### Table of volume per atom, maximum zone-centre phonon frequency without LO shift and minimum optical phonon frequency for crystals that contain zinc

This exercise uses 17 crystals that contain zinc. Their volume per atom, maximum zone-centre phonon frequency without LO shift and minimum optical phonon frequency come from calculations with PBE in CP2K 2026.2. Note the mean atomic mass column. It is taken from the formula, not from the calculations.

```
crystal,structure,volume per atom (Å³),mean atomic mass (u),"max. phonon at Γ, no LO shift (cm⁻¹)",min. optical phonon at Γ (cm⁻¹)
ZnAu,NiAs type,19.157,131.2,177.7,69.07
ZnPt,NiAs type,17.412,130.2,194.4,42.94
ZnCdTeSe,R3m,29.787,96.1,210.2,38.44
ZnHg2S3,I-4m2,24.673,93.8,273.0,-65.03
ZnSn2Se3,P-3m1,25.233,90.0,156.3,-129.23
ZnHgSiSe4,I-4,27.060,87.1,403.1,48.88
ZnSnSe2,R-3m,23.661,85.5,148.6,-108.79
HfZnP2,R3m,23.139,76.5,363.3,-48.81
BaCaZn2Ge2,P-6m2,25.687,75.6,198.5,61.13
ZnSn2S3,P-3m1,22.424,66.5,240.4,-152.69
ZnCd3S4,P-43m,24.805,66.4,283.8,30.90
CaZnPI,R3m,29.475,65.8,277.8,49.20
Zn2SeS,R-3m,18.072,60.4,222.5,-117.30
ZnSnN2,R3m,14.305,53.0,577.5,86.40
ZnCdSn2O6,R3,12.911,51.1,560.7,98.71
ZnAl4Pd,I422,16.331,46.6,323.1,110.16
CaZnO2,P-6m2,14.392,34.4,497.3,-143.75
```

Sort the crystals by maximum zone-centre phonon frequency without LO shift. The mean atomic mass then mostly falls. So a higher maximum zone-centre phonon frequency without LO shift tends to mean a lower mean atomic mass. The trend has exceptions. One is ZnHgSiSe4. Its maximum zone-centre phonon frequency without LO shift is 403.1 cm⁻¹, above the 222.5 cm⁻¹ of Zn2SeS. But its mean atomic mass, 87.1 u, is higher than the 60.4 u of Zn2SeS.

A volume from PBE is usually slightly larger than the measured one. This makes the density slightly too low. Some entries in the table carry a minus sign. These are imaginary frequencies, written as negative numbers. We conclude that the structure is not stable in this form. Keep in mind that calculations of this kind cannot tell us whether every crystal here can be made. Some are known only on paper.